**Mean nearest-neighbour distance and net spin moment per atom of sheets that contain selenium**

Each row gives mean nearest-neighbour distance and net spin moment per atom for one of 10 sheets that contain selenium. The values come from LDA calculations in GPAW 26.7.0.

| crystal | mean nearest-neighbour distance (Å) | net moment per atom (μB) |
|---|---|---|
| HfVSeS3 | 2.394 | 0.060 |
| Zr2VSe6 | 2.532 | 0.129 |
| VTeSe | 2.511 | 0.257 |
| MnGe2Se4 | 2.491 | 0.375 |
| MnSnP2Se5S | 2.269 | 0.500 |
| MnSnP2SeS5 | 2.179 | 0.500 |
| MnSnP2Se4S2 | 2.235 | 0.500 |
| MnSnP2Se6 | 2.322 | 0.500 |
| FeBi2Se4 | 2.707 | 0.566 |
| CrSe2 | 2.422 | 0.642 |

The mean nearest-neighbour distance does not follow the net spin moment per atom in any clear way in these data.